### Calculated lattice parameter a, density and formation energy of crystals of space group Pmm2 that contain phosphorus

I ran PET-OMat-S calculations in UPET 0.3.1 for 8 crystals of space group Pmm2 that contain phosphorus, and the table below gives the lattice parameter a, density and formation energy that came out of them.

```
crystal        a (Å)  density (g/cm³)  formation energy (eV/atom)
Co2Ni2As3P    3.5456              7.5                       −0.31
CoNiAsP       3.4883              7.1                       −0.35
Co2Ni2AsP3    3.4561              6.6                       −0.40
AlGaAsP       3.9770              3.8                       −0.46
InSbAsP       4.1371              5.8                        0.02
Al2In2SbAs2P  4.2438              4.5                       −0.28
In4As3P       4.3354              5.1                       −0.23
Sr2InPS6      4.5141              3.5                       −0.93
```

The density and the lattice parameter a broadly run against each other here, so that a higher density usually comes with a smaller lattice parameter a. Co2Ni2As3P and Co2Ni2AsP3 go against the trend. With a density of 7.5 g/cm³, Co2Ni2As3P lies above Co2Ni2AsP3 at 6.6 g/cm³, while its lattice parameter a is larger, at 3.5456 Å against 3.4561 Å.